Ionisation energy and electron affinity computed for a set of films that contain oxygen

For 10 films that contain oxygen, the ionisation energy and electron affinity were calculated with PBE in VASP 6.6.1 and are given in the table. All crystal structures had previously been relaxed using LDA.

| crystal | crystal structure | film | ionisation energy (eV) | electron affinity (eV) |
|---|---|---|---|---|
| TiNbO4(100) | P-42_1m | 9.4 Å | 4.508 | 4.41 |
| NaNbO3(11-20) | R3c | 10.8 Å | 6.523 | 3.86 |
| HfTiO4(100) | I-4m2 | 3.9 Å | 7.145 | 3.37 |
| Al2CO(11-20) | P-6m2 | 5.1 Å | 4.807 | 2.96 |
| TaNO(001) | P2_1/c | 5.1 Å | 6.828 | 4.86 |
| ZnO(100) | P4_2/mnm | 8.3 Å | 5.433 | 4.27 |
| In2O3(0001) | R-3c | 7.2 Å | 6.518 | 4.77 |
| SiO2(001) | P4_12_12 | 8.6 Å | 7.881 | 4.08 |
| NbBO4(110) | I4_1/amd | 4.4 Å | 7.764 | 5.21 |
| Ag2O(111) | Pn-3m | 10.7 Å | 4.848 | 4.40 |

The electron affinity ranges from 2.96 eV for Al2CO(11-20) to 5.21 eV for NbBO4(110). Sorting by the electron affinity gives no clear order in the ionisation energy.